Work function, density of states near the Fermi level, surface energy and mean nearest-neighbour distance computed for a set of films that contain tungsten

What follows are 18 films that contain tungsten with their work function, density of states near the Fermi level, surface energy and mean nearest-neighbour distance. Every value comes from our own PBEsol calculations in VASP.

```
crystal         crystal structure    film  work function (eV)  DOS within 0.2 eV of the Fermi level (states/eV per atom)  surface energy (J/m²)  mean nearest-neighbour distance (Å)
Ir3W(0001)               P6_3/mmc  11.0 Å                5.50                                                      0.665                    3.0                                 2.64
W2MoSi6(110)                 Fmmm   3.9 Å                4.99                                                      0.508                    2.8                                 2.38
W2Mo(001)                    Fmmm  20.0 Å                4.89                                                      0.614                    3.5                                 2.69
WP2(100)                     C2/m   3.7 Å                4.73                                                      0.578                    1.7                                 2.42
WSiC2(11-20)                 P3m1   9.3 Å                4.63                                                      0.347                    2.3                                 1.90
WP(11-20)                 WC type   4.8 Å                4.53                                                      0.292                    2.4                                 2.42
Ag2W3(010)                   Fmmm   4.4 Å                4.53                                                      0.620                    2.1                                 2.62
W4Mo(100)                    C2/m   6.4 Å                4.46                                                      1.019                    3.9                                 2.61
WMo(001)                   P2_1/m  20.5 Å                4.39                                                      0.653                    3.8                                 2.65
NbWSi4(100)                  Cmmm   6.8 Å                4.27                                                      0.795                    2.4                                 2.57
WPb2(0001)                 P6_222  10.1 Å                4.24                                                      0.856                    0.6                                 2.84
Al12W(001)                   Im-3   3.8 Å                4.21                                                      0.644                    1.4                                 2.67
In2WMoAs2(100)               C2/m   4.7 Å                4.18                                                      1.096                    0.9                                 2.73
WMo5(100)                    C2/m   3.8 Å                4.17                                                      1.236                    3.3                                 2.44
WMo3N2(100)                  Imm2   8.4 Å                4.11                                                      0.631                    2.3                                 2.06
AlWMo(100)                   I4mm   6.5 Å                4.10                                                      0.806                    3.1                                 2.54
Ta2WMo2(100)                 C2/m  13.0 Å                4.07                                                      0.701                    3.2                                 2.64
Rb2WCl6(111)                Fm-3m   5.7 Å                3.95                                                      1.306                    0.1                                 2.58
```

No crystal in the table has a density of states near the Fermi level above that of Rb2WCl6(111) (1.306 states/eV per atom) or below that of WP(11-20) (0.292 states/eV per atom). On the whole, the work function goes down as the density of states near the Fermi level goes up. Expect some exceptions.

Take W4Mo(100) (density of states near the Fermi level 1.019 states/eV per atom, work function 4.46 eV) and WMo3N2(100) (density of states near the Fermi level 0.631 states/eV per atom, work function 4.11 eV). The first has the higher density of states near the Fermi level, but its work function is larger, which goes against the trend. We see the same kind of break with Ir3W(0001) and WP(11-20) too. For density of states near the Fermi level, Ir3W(0001) has 0.665 states/eV per atom and WP(11-20) has 0.292 states/eV per atom, so the density of states near the Fermi level of Ir3W(0001) is higher. For work function, however, Ir3W(0001) has 5.50 eV and WP(11-20) has 4.53 eV, which means the work function of Ir3W(0001) is larger. Ir3W(0001) and WMo(001) have nearly the same density of states near the Fermi level, 0.665 states/eV per atom and 0.653 states/eV per atom, but clearly different values of the work function, 5.50 eV and 4.39 eV.